## Density and volume per atom of elemental crystals

The numbers in this table are calculated, not measured: density and volume per atom for 13 elemental crystals, from PBE+D4 runs in VASP 6.6.1.

```
crystal,structure,density (g/cm³),volume per atom (Å³)
Co,hcp,9.3,10.53
S,bcc,3.5,15.05
Pt,Immm,21.1,15.35
Al,Immm,2.8,15.83
Al,fcc,2.8,15.86
Ga,P2_1/m,6.5,17.88
Ge,Pm-3m,6.3,19.04
Si,Im-3m,1.9,24.82
In,hcp,7.3,26.10
Sn,I4_1/amd,7.3,27.17
Sb,Pmmn,7.1,28.61
Sb,Cmmm,7.1,28.61
Sb,Pm-3m,7.0,28.88
```

Knowing the density here doesn't tell you much about the volume per atom. Density is the mean atomic mass divided by the volume per atom. With mass in u and volume in Å³, multiplying by 1.6605 gives g/cm³. Among the crystals, 3 contain antimony. Their mean volume per atom is 28.70 Å³, against 18.76 Å³ for the remaining ones.